# Calculated formation energy and density for crystals that contain antimony

For 16 crystals that contain antimony, the table gives the formation energy and density as calculated with PBE+D3(BJ) in VASP 6.6.1. The mean atomic mass follows from the formula alone and was not calculated.

<table>
<tr><th>crystal</th><th>structure</th><th>formation energy (eV/atom)</th><th>density (g/cm³)</th><th>mean atomic mass (u)</th></tr>
<tr><td>GaSb3Te3Se3</td><td>P3m1</td><td>-0.23</td><td>6.0</td><td>105.5</td></tr>
<tr><td>AlB6SbN6</td><td>Fmm2</td><td>-0.59</td><td>3.1</td><td>21.3</td></tr>
<tr><td>InSb3Te5Se</td><td>Cm</td><td>-0.12</td><td>6.6</td><td>119.7</td></tr>
<tr><td>TaBi2SbI2</td><td>P-6m2</td><td>0.12</td><td>9.5</td><td>162.4</td></tr>
<tr><td>NbSbF8</td><td>C2/m</td><td>-2.58</td><td>4.1</td><td>36.7</td></tr>
<tr><td>InBiSb4Te9</td><td>Cm</td><td>-0.16</td><td>6.9</td><td>130.6</td></tr>
<tr><td>InSb3Te3Se3</td><td>R3m</td><td>-0.22</td><td>6.4</td><td>110.0</td></tr>
<tr><td>Sb4Te3S3</td><td>P2_1/m</td><td>-0.21</td><td>5.7</td><td>96.6</td></tr>
<tr><td>Mg2SbSe2</td><td>P6_3/mmc</td><td>-0.45</td><td>4.5</td><td>65.7</td></tr>
<tr><td>Sb10S3</td><td>R-3m</td><td>-0.11</td><td>6.2</td><td>101.1</td></tr>
<tr><td>BiSbTe3</td><td>R-3m</td><td>-0.18</td><td>7.3</td><td>142.7</td></tr>
<tr><td>YSbI6</td><td>R3</td><td>-1.21</td><td>4.9</td><td>121.5</td></tr>
<tr><td>AlB3Sb4</td><td>C2/m</td><td>0.42</td><td>5.7</td><td>68.3</td></tr>
<tr><td>In2Sb2Te3Se3</td><td>Pm</td><td>-0.21</td><td>6.1</td><td>109.3</td></tr>
<tr><td>TaSbBr</td><td>P3m1</td><td>-0.24</td><td>9.3</td><td>127.5</td></tr>
<tr><td>Bi2Sb4Te7Se2</td><td>C2/m</td><td>-0.20</td><td>7.0</td><td>130.4</td></tr>
</table>

Of all entries, TaBi2SbI2 has the highest density (9.5 g/cm³) and AlB6SbN6 the lowest density (3.1 g/cm³). Where the density is higher, the mean atomic mass is usually higher too.

Not all crystals follow this. Sb10S3 has a higher density than YSbI6 (6.2 g/cm³ against 4.9 g/cm³) but a lower mean atomic mass (101.1 u against 121.5 u). The lower density of YSbI6 comes from its larger volume per atom: 40.94 Å³, against 27.00 Å³ for Sb10S3. This outweighs its heavier atoms. Mean density: 7.7 g/cm³ for the 4 crystals that contain bismuth, 5.7 g/cm³ for the others.